The table lists 13 crystals that contain indium together with their bulk modulus, elastic constant C11 and elastic constant C13. All values were calculated with SevenNet-0+D3(BJ) in SevenNet.

| crystal | bulk modulus (GPa) | C11 (GPa) | C13 (GPa) |
|---|---|---|---|
| GaInS2 (P6_3mc) | 33.44 | 82.8 | 10.2 |
| GaIn3Se3S (P3m1) | 33.73 | 71.5 | 15.1 |
| In2BiSb (P-4m2) | 38.90 | 53.4 | 34.1 |
| AlGaIn2Sb4 (R3m) | 44.72 | 60.9 | 35.4 |
| GaIn4P5 (R3m) | 64.77 | 101.0 | 44.4 |
| AlIn4P5 (R3m) | 67.39 | 106.4 | 45.2 |
| LiInO2 (P4_12_12) | 67.23 | 81.0 | 53.3 |
| GaInN2 (P3m1) | 152.65 | 234.3 | 97.3 |
| ScIn3O6 (P-3m1) | 155.45 | 236.8 | 101.5 |
| LuIn3O6 (R3) | 155.51 | 254.3 | 110.5 |
| AlGa2InO6 (P-3m1) | 185.55 | 265.6 | 123.3 |
| ScInN2 (I4_1/amd) | 183.09 | 292.7 | 125.4 |
| Ga2InBiO6 (P-3m1) | 159.51 | 206.8 | 135.5 |

The highest bulk modulus in this set belongs to AlGa2InO6, and the lowest bulk modulus belongs to GaInS2. Their values are 185.55 GPa and 33.44 GPa. On the whole, a higher bulk modulus goes with a higher elastic constant C13 in this table. A few crystals may not follow this.

Not every pair fits. Compare AlGa2InO6 (bulk modulus 185.55 GPa, elastic constant C13 123.3 GPa) with Ga2InBiO6 (bulk modulus 159.51 GPa, elastic constant C13 135.5 GPa). The bulk modulus is higher for AlGa2InO6, and yet the elastic constant C13 is lower. It helps to look at a subset. Among the crystals, 5 contain oxygen. Their mean bulk modulus is 144.65 GPa, against 77.34 GPa for the remaining ones.